This table holds densities of states near the Fermi level of 8 crystals of space group P2_1/m. None of it is measured. I calculated everything with MS2 in VASP. Structural relaxation was done separately, with PBE. Unlike the other columns, the mean atomic mass needs no calculation. The formula gives it.

| crystal | DOS within 0.2 eV of the Fermi level (states/eV per atom) | mean atomic mass (u) |
|---|---|---|
| Ni2SiGe | 0.272 | 54.5 |
| Ru2SiGe | 0.665 | 75.7 |
| Pd2SiGe | 0.271 | 78.4 |
| PdPtSi2 | 0.243 | 89.4 |
| ZrHfNiP | 0.696 | 89.8 |
| Pt2SiGe | 0.253 | 122.7 |
| ZrHfPtP | 0.451 | 123.9 |
| WMo | 0.508 | 139.9 |

Of all entries, ZrHfNiP has the highest density of states near the Fermi level (0.696 states/eV per atom) and PdPtSi2 the lowest (0.243 states/eV per atom). The density of states near the Fermi level does not track the mean atomic mass here, as far as I can see. Along the group series Ni2SiGe 0.272 states/eV per atom, Pd2SiGe 0.271 states/eV per atom, Pt2SiGe 0.253 states/eV per atom, the density of states near the Fermi level falls without a break. Compare PdPtSi2 and ZrHfNiP: mean atomic mass 89.4 u and 89.8 u, nearly equal. Density of states near the Fermi level 0.243 states/eV per atom and 0.696 states/eV per atom, clearly apart.